Lattice parameter a and bulk modulus of crystals of space group R-3

Unnamed-code calculations with r2SCAN+D3(BJ) gave the lattice parameter a and bulk modulus of the 9 crystals of space group R-3 tabulated below.

<table>
<tr><th>crystal</th><th>a (Å)</th><th>bulk modulus (GPa)</th></tr>
<tr><td>CdPSe3</td><td>6.52</td><td>28</td></tr>
<tr><td>Al2O3</td><td>4.79</td><td>215</td></tr>
<tr><td>MgSnO3</td><td>5.25</td><td>164</td></tr>
<tr><td>NaTaO3</td><td>5.32</td><td>94</td></tr>
<tr><td>MgGeO3</td><td>4.93</td><td>193</td></tr>
<tr><td>CdAsSe3</td><td>6.61</td><td>28</td></tr>
<tr><td>MgTiO3</td><td>5.04</td><td>184</td></tr>
<tr><td>NaNbO3</td><td>5.33</td><td>92</td></tr>
<tr><td>Lu2O3</td><td>5.67</td><td>136</td></tr>
</table>

The bulk modulus mostly falls as the lattice parameter a rises, being lower in crystals whose lattice parameter a is larger. Lu2O3 is an exception: its lattice parameter a is larger than that of NaTaO3 (5.67 Å against 5.32 Å), yet its bulk modulus is higher (136 GPa against 94 GPa). The lattice parameter a ranges from 4.79 Å for Al2O3 to 6.61 Å for CdAsSe3.